### Notes on films with (110) faces: density of states near the Fermi level and work function

Here are 13 films with (110) faces. For each one we give the density of states near the Fermi level and work function, calculated with rev-vdW-DF2 in VASP. The geometry of each crystal was relaxed earlier, using PBEsol.

| crystal | crystal structure | film | DOS within 0.2 eV of the Fermi level (states/eV per atom) | work function (eV) |
|---|---|---|---|---|
| TiN(110) | rock salt | 4.5 Å | 0.582 | 3.535 |
| RaHf2(110) | – | 11 Å, Hf at the surface | 2.143 | 3.692 |
| Ti8Mn4C3O3(110) | – | 7 Å, Mn at the surface | 0.816 | 3.855 |
| YAuPb(110) | half-Heusler | 11.9 Å | 0.479 | 4.145 |
| HfCo(110) | CsCl type | 8.8 Å | 0.691 | 4.156 |
| YSb(110) | rock salt | 10.8 Å | 0.340 | 4.232 |
| Cs2WCl6(110) | – | 7 Å, Cl at the surface | 1.508 | 4.323 |
| TaC(110) | zinc blende | 10.2 Å | 0.421 | 4.332 |
| TiRh2W(110) | P4/mmm | 7.9 Å | 1.013 | 4.505 |
| Rh(110) | – | 8 Å, Rh at the surface | 1.648 | 4.810 |
| CoSi2(110) | fluorite | 3.8 Å | 0.609 | 5.023 |
| AlIr(110) | – | 11 Å, Al at the surface | 0.327 | 5.266 |
| Al3Pt2Ir5(110) | – | 11 Å, Pt at the surface | 0.556 | 5.893 |

RaHf2(110) has the highest density of states near the Fermi level in the table, at 2.143 states/eV per atom. AlIr(110) has the lowest density of states near the Fermi level, at 0.327 states/eV per atom. In this table, the density of states near the Fermi level and the work function show no clear relation.